**Crystals of space group Pnnm that contain arsenic compared by mean nearest-neighbour distance and lattice parameter b**

For 7 crystals of space group Pnnm that contain arsenic, we calculated mean nearest-neighbour distance and lattice parameter b with PBE, using GPAW. The results are given in the following table. The mean atomic mass requires no calculation of the crystal. It is obtained from the formula alone.

\begin{tabular}{lrrr}
\hline
crystal & mean nearest-neighbour distance (Å) & mean atomic mass (u) & b (Å) \\
\hline
FeAs2 & 2.3653 & 69 & 6.0015 \\
NiAs2 & 2.3641 & 70 & 5.8279 \\
CoAs2 & 2.3550 & 70 & 5.9064 \\
CuAs2 & 2.4702 & 71 & 6.0487 \\
RuAs2 & 2.4642 & 84 & 6.2405 \\
AgAs2 & 2.5452 & 86 & 7.9501 \\
OsAs2 & 2.4661 & 113 & 6.2503 \\
\hline
\end{tabular}

The lattice parameter b ranges from 5.8279 Å for NiAs2 to 7.9501 Å for AgAs2. When the crystals are compared pairwise, the one with the larger mean nearest-neighbour distance mostly has the larger lattice parameter b too. Not every pair follows the rule. For NiAs2 the mean nearest-neighbour distance is 2.3641 Å and for CoAs2 it is 2.3550 Å, yet the lattice parameter b of NiAs2 (5.8279 Å) is smaller than that of CoAs2 (5.9064 Å).